# Computed mean nearest-neighbour distance and in-plane Young's modulus for sheets that contain germanium

Calculations with PET-MAD-S 1.6 in UPET provided the mean nearest-neighbour distance and in-plane Young's modulus of 9 sheets that contain germanium, which are listed in the table below.

| crystal | mean nearest-neighbour distance (Å) | in-plane Young's modulus (N/m) |
|---|---|---|
| Si3GeC4 | 1.7940 | 156.7 |
| GeSiC2 | 1.8018 | 154.5 |
| GeSnO4 | 1.9504 | 144.1 |
| GeSnS4 | 2.4582 | 71.1 |
| GeSnSe4 | 2.6113 | 51.7 |
| GeSnI2F2 | 2.6884 | 53.3 |
| GeSnTe4 | 2.8652 | 23.6 |
| GeSb2Te4 | 2.9892 | 68.4 |
| GeBi2Te4 | 3.0208 | 68.8 |

Of all entries, GeBi2Te4 shows the largest mean nearest-neighbour distance and Si3GeC4 the smallest, with values of 3.0208 Å and 1.7940 Å. The table shows a tendency for the mean nearest-neighbour distance to be smaller in crystals whose in-plane Young's modulus is higher. One counterexample is GeBi2Te4, whose in-plane Young's modulus of 68.8 N/m is higher than that of GeSnSe4 (51.7 N/m). Its mean nearest-neighbour distance of 3.0208 Å is nevertheless larger than the 2.6113 Å found for GeSnSe4.